Results for point defects in crystals that contain calcium: gap between filled and empty levels and maximum atomic spin moment

In this table you will find 6 point defects in crystals that contain calcium. I computed their gap between filled and empty levels and maximum atomic spin moment with PBEsol, running SIESTA 5.4.2. The geometries used here come from an earlier relaxation with PBE, which is a different method.

| crystal | crystal structure | defect | gap between filled and empty levels (eV) | max. spin moment of an atom (μB) |
|---|---|---|---|---|
| CaS | R-3m | P-doped, +1.2% biaxial strain in the (111) plane, cell of 32 atoms | 0.00 | 0.550 |
| CaMoO4 | I4_1/a | 6.25% N | 0.34 | 0.619 |
| CaGa4O7 | C2/c | Ga vacancy (site 1 of 2), cell of 23 atoms | 0.15 | 0.780 |
| CaMgC4 | Cm | C vacancy (site 4 of 4), cell of 23 atoms | 0.35 | 1.323 |
| CaLi3MnN3 | R-3 | Sb-doped, cell of 32 atoms | 0.00 | 2.201 |
| CaMn2Sb2 | P-3m1 | Bi-doped, cell of 30 atoms | 0.15 | 4.231 |

If there is a connection between gap between filled and empty levels and maximum atomic spin moment in these crystals, the table does not show it clearly.